### Calculated band gap, shear modulus and bulk modulus for crystals of three elements

Here are 13 crystals of three elements, each with its band gap, shear modulus and bulk modulus as calculated by LDA. The calculations were run in GPAW. Band gaps from LDA generally fall short of the measured ones.

```
crystal          structure  band gap (eV)  shear modulus (GPa)  bulk modulus (GPa)
Mo6SiGe               Pm-3          0.000                  136                 272
NaCuS               P4/nmm          0.435                   31                  62
MgHgS2                P3m1          0.764                   16                  63
Na3PSe4              I-43m          0.817                    8                  28
BaGeO3    cubic perovskite          0.000                  131                 180
HfPdGe        half-Heusler          0.646                   63                 161
BaMg2As2             P-3m1          0.954                   37                  53
Mg4AuRh3             Im-3m          0.000                   61                 132
Li2AgAu            Heusler          0.000                   17                  70
Hg4TeS3              P-43m          0.000                   14                  61
CuBTe2               I-42d          1.048                   49                  87
KAuCl4              I4/mcm          1.318                    3                  22
Al2NiCu            Heusler          0.000                   70                 167
```

There is a general tendency in the table for a higher shear modulus to go along with a higher bulk modulus. One exception is BaMg2As2. Its shear modulus of 37 GPa is higher than the 16 GPa of MgHgS2, but its bulk modulus, at 53 GPa, is lower than that of MgHgS2, at 63 GPa.